The table holds 6 crystals of space group R-3m with their shear modulus and density, all calculated with PBE using GPAW 26.7.0.

\begin{tabular}{lrr}
\hline
crystal & shear modulus (GPa) & density (g/cm³) \\
\hline
ZrTaB2 & 122 & 9.17 \\
TaNb2B6 & 209 & 8.63 \\
Pb2TeSe & 26 & 7.95 \\
Nb2MoB6 & 189 & 7.02 \\
BaSrF4 & 26 & 4.46 \\
SiC & 160 & 2.99 \\
\hline
\end{tabular}

Of all rows, ZrTaB2 shows the highest density, at 9.17 g/cm³. The lowest density belongs to SiC, at 2.99 g/cm³. Sorting by the density does not bring the shear modulus into any recognisable order. Averaged over the 3 crystals that contain boron, the density is 8.27 g/cm³. For the rest it is 5.13 g/cm³.